## Computed density, mean nearest-neighbour distance and formation energy of crystals of space group I4mm

For 8 crystals of space group I4mm I computed density, mean nearest-neighbour distance and formation energy at the PBEsol level in the unnamed code. The table gives the values. I did not calculate the mean atomic mass. It is taken from the formula of each crystal.

| crystal | density (g/cm³) | mean nearest-neighbour distance (Å) | formation energy (eV/atom) | mean atomic mass (u) |
|---|---|---|---|---|
| Sr2Mn2ZnSb3 | 5.84 | 2.863 | −0.2119 | 89.5 |
| Y2Bi3SbBr2O8 | 7.55 | 2.354 | −2.0875 | 75.9 |
| SrMgOsO4 | 6.92 | 1.989 | −1.7820 | 52.3 |
| HfWO5 | 5.47 | 1.863 | −2.5866 | 63.2 |
| WSnO5 | 4.88 | 1.854 | −1.7445 | 54.6 |
| WGeO5 | 4.95 | 1.807 | −1.7680 | 48.1 |
| LaBC | 4.98 | 1.804 | 0.2140 | 53.9 |
| WSiO5 | 4.70 | 1.716 | −2.2410 | 41.7 |

The largest value of mean nearest-neighbour distance in this set, 2.863 Å, is that of Sr2Mn2ZnSb3. The smallest, 1.716 Å, is that of WSiO5. As a rule, the mean nearest-neighbour distance is larger where the density is higher, though not in every case. This does not hold for LaBC and WSnO5. Although LaBC has the higher density (4.98 g/cm³ against 4.88 g/cm³), its mean nearest-neighbour distance of 1.804 Å is smaller than that of WSnO5, 1.854 Å. The series WSiO5 1.716 Å, WGeO5 1.807 Å, WSnO5 1.854 Å shows the mean nearest-neighbour distance rising at each step down the group.